For 7 crystals that contain lithium, the net spin moment per atom, band gap and shear modulus given below were calculated at the PBEsol level using the unnamed code.

| crystal | structure | net moment per atom (μB) | band gap (eV) | shear modulus (GPa) |
|---|---|---|---|---|
| LiNiO2 | R-3m | 0.2 | 0.0 | 36.88 |
| LiCr3O8 | Pnnm | 0.2 | 0.4 | 43.33 |
| Li2MnO2 | Immm | 0.6 | 0.0 | 56.95 |
| Li2FeCoO4 | C2/m | 0.1 | 0.0 | 67.04 |
| KLiMnCl6 | P312 | 0.3 | 1.7 | 6.99 |
| Li2FeO2 | Immm | 0.4 | 0.0 | 54.03 |
| LiNi8 | I4/mmm | 0.5 | 0.0 | 92.60 |

In general, the band gap is smaller where the shear modulus is higher, although the trend is not strict. The tendency does not hold for LiCr3O8 and LiNiO2. Although LiCr3O8 has a higher shear modulus (43.33 GPa, against 36.88 GPa for LiNiO2), its band gap of 0.4 eV is larger than the 0.0 eV of LiNiO2. In terms of shear modulus, LiNi8 (92.60 GPa) and KLiMnCl6 (6.99 GPa) mark the two ends of the range.